**Crystals of space group I-42m that contain selenium, calculated mean nearest-neighbour distances**

Values of mean nearest-neighbour distances for 8 crystals of space group I-42m that contain selenium are given below. They were calculated with VASP at the r2SCAN level. Mean atomic masses are given from the formula and are not calculation results.

```
crystal     mean nearest-neighbour distance (Å)  mean atomic mass (u)
Li2AgPSe4                                  2.35                    59
CdCu2SiSe4                                 2.38                    73
Ga2CuAgSe4                                 2.44                    78
LiInCd2Se4                                 2.59                    83
Ag3AsSe4                                   2.47                    89
CdAg2SnSe4                                 2.60                    95
Au2HgSiSe4                                 2.43                   117
Hg4Te3Se                                   2.76                   158
```

Hg4Te3Se and Li2AgPSe4 mark the two ends of the mean nearest-neighbour distance range. The value is 2.76 Å for Hg4Te3Se and 2.35 Å for Li2AgPSe4. Crystals with a higher mean atomic mass mostly have a larger mean nearest-neighbour distance as well. An exception: Au2HgSiSe4 has a higher mean atomic mass than LiInCd2Se4 (117 u against 83 u), yet its mean nearest-neighbour distance of 2.43 Å is smaller than the 2.59 Å of LiInCd2Se4.